Formation energy and band gap of crystals that contain tellurium

Calculations with PBE in Quantum ESPRESSO 7.5 provided the formation energy and band gap of the 8 crystals that contain tellurium in the table.

```json
[
  {"crystal": "Pb3TeSe2", "structure": "Immm", "formation energy (eV/atom)": -0.503, "band gap (eV)": 0.422},
  {"crystal": "Cd5Te2Se2S", "structure": "Cm", "formation energy (eV/atom)": -0.540, "band gap (eV)": 0.367},
  {"crystal": "Ag6TeSBr2", "structure": "C2", "formation energy (eV/atom)": -0.172, "band gap (eV)": 0.411},
  {"crystal": "Hg8Te6SeS", "structure": "Pmm2", "formation energy (eV/atom)": -0.141, "band gap (eV)": 0.000},
  {"crystal": "Cd4Te3S", "structure": "P-4m2", "formation energy (eV/atom)": -0.475, "band gap (eV)": 0.497},
  {"crystal": "Zn7Te5Se2", "structure": "R3m", "formation energy (eV/atom)": -0.507, "band gap (eV)": 0.536},
  {"crystal": "ZnHgPbTe3", "structure": "P3m1", "formation energy (eV/atom)": -0.240, "band gap (eV)": 0.510},
  {"crystal": "TlAgTe", "structure": "Pnma", "formation energy (eV/atom)": -0.214, "band gap (eV)": 0.627}
]
```

The band gap ranges from 0.000 eV for Hg8Te6SeS to 0.627 eV for TlAgTe. The data give no indication of a systematic dependence of the formation energy on the band gap.